# Computed density of states near the Fermi level and work function for films with (010) faces

The table lists density of states near the Fermi level and work function for 10 films with (010) faces. We compute all values with PBE in SIESTA 5.4.2. Before these calculations, another method, PBEsol, relaxes the crystal structures.

```
crystal          crystal structure                     film  DOS within 0.2 eV of the Fermi level (states/eV per atom)  work function (eV)
Ca2ZnAg(010)                  Amm2                    8.1 Å                                                       0.69               2.130
Zr3Hf2C2N3(010)               Immm                    9.1 Å                                                       0.17               2.342
HfTi2CN2(010)                 Imm2                    8.7 Å                                                       0.28               2.788
TiNi8Si2Ge(010)                  –  10 Å, Ti at the surface                                                       0.66               2.789
Ti2CN(010)                    C2/m                    4.5 Å                                                       0.40               3.374
SrAl2Ga2(010)                 Imm2                    6.7 Å                                                       0.52               3.539
AlCuAg(010)                   Imm2                    6.3 Å                                                       0.31               3.824
WMo3(010)                     Immm                    4.4 Å                                                       1.03               4.095
Pd2SiGe(010)                P2_1/m                    5.2 Å                                                       0.41               4.404
NbVS4(010)                    Cmmm                   16.6 Å                                                       0.61               5.366
```

Comparing the work function with the density of states near the Fermi level across the table reveals no clear pattern.